Results for crystals that contain oxygen: maximum atomic spin moments

My calculations with PW91 in FLEUR MaX-R8.1 gave the maximum atomic spin moments of the 21 crystals that contain oxygen shown in the table. The atomic positions and cell shapes come from a relaxation that I had done before with PBE. I added the mean atomic mass for comparison. It is taken from the formula and is not an output of the calculations.

| crystal | structure | max. spin moment of an atom (μB) | mean atomic mass (u) |
|---|---|---|---|
| VO2 | P4_2/mnm | 0.936 | 27.65 |
| FeO | R-3m | 3.404 | 35.92 |
| TiFeO3 | R3c | 3.612 | 30.34 |
| LiCo7O8 | R-3m | 2.473 | 34.22 |
| CdNiO2 | Fd-3m | 1.554 | 50.78 |
| ZnCoO2 | P3m1 | 2.479 | 39.08 |
| MnO | R-3m | 4.204 | 35.47 |
| Sr2ScRuO6 | R-3 | 1.730 | 41.73 |
| LaGdO3 | P3m1 | 6.891 | 68.83 |
| V2O3 | R-3c | 0.957 | 29.98 |
| TiNbO4 | I-4m2 | 0.406 | 34.13 |
| MnCoO2 | I4_1/amd | 3.900 | 36.47 |
| Sr2RuSnO6 | Fm-3m | 1.256 | 49.10 |
| Sr3Ru2O7 | I4/mmm | 1.227 | 48.08 |
| LiLa2RuO6 | P2_1/c | 1.709 | 48.18 |
| TiInO3 | R3c | 0.462 | 42.14 |
| SrCaScRuO6 | R3 | 1.745 | 36.97 |
| Co7AgO8 | R-3m | 2.387 | 40.52 |
| MnCu6O8 | R-3m | 2.565 | 37.61 |
| TiBiO3 | cubic perovskite | 0.000 | 60.97 |
| TiFeO3 | R-3 | 3.563 | 30.34 |

- I found the largest maximum atomic spin moment for LaGdO3, at 6.891 μB, while the smallest belongs to TiBiO3, at 0.000 μB.
- Comparing the maximum atomic spin moment with the mean atomic mass, I did not see a consistent pattern in these crystals.
- I split the table into the 3 crystals that contain manganese and the rest. The first group has a mean maximum atomic spin moment of 3.556 μB, the second one of 2.044 μB.